Values of volume per atom, minimum optical phonon frequency, maximum zone-centre phonon frequency without LO shift and band gap were calculated for 15 crystals that contain scandium using PBEsol in VASP and are tabulated here.

```
crystal,structure,volume per atom (Å³),min. optical phonon at Γ (cm⁻¹),"max. phonon at Γ, no LO shift (cm⁻¹)",band gap (eV)
Sc3BiN4,C2/m,12.53,99.5,581.65,0.6
ScHfCu2,P4/mmm,16.48,108.4,219.93,0.0
ScAl2InN4,P4mm,10.30,53.0,759.41,0.5
Sc3ZnC,Pm-3m,17.76,111.6,407.28,0.0
YSc2N3,P4/mmm,12.32,-128.3,605.45,0.0
ScAl3Ga2N6,C2/m,9.18,161.6,705.67,2.9
Sc2GaInN4,P2/m,11.13,90.9,648.35,1.5
LaScO3,P2/m,13.77,-148.5,596.43,2.8
ScIrSb,P-62m,18.65,-54.6,258.70,0.0
ScAgO3,cubic perovskite,12.24,-286.6,804.54,0.0
Sc2ZnSn,P4/mmm,19.86,109.4,228.02,0.0
ScGa2InN4,P4mm,10.80,-153.2,698.86,0.7
ScCo2Si2,I4/mmm,13.26,196.8,490.41,0.0
ScOF,R-3m,10.75,182.9,527.45,4.4
Sc3GaPb,Pm-3m,25.01,60.9,352.51,0.0
```

Crystals with a higher maximum zone-centre phonon frequency without LO shift tend to have a smaller volume per atom, though not without exception. The tendency does not hold for YSc2N3 and ScOF. Although YSc2N3 has a higher maximum zone-centre phonon frequency without LO shift (605.45 cm⁻¹ against 527.45 cm⁻¹), its volume per atom is larger (12.32 Å³ against 10.75 Å³). Likewise, Sc3GaPb has a higher maximum zone-centre phonon frequency without LO shift than ScHfCu2 (352.51 cm⁻¹ and 219.93 cm⁻¹), while its volume per atom of 25.01 Å³ is larger than the 16.48 Å³ found for ScHfCu2. Sc3GaPb shows the largest volume per atom in the table (25.01 Å³). The smallest volume per atom belongs to ScAl3Ga2N6 (9.18 Å³).

Imaginary phonon frequencies are listed as negative numbers in this table. Any such entry means the structure is not stable in its current form.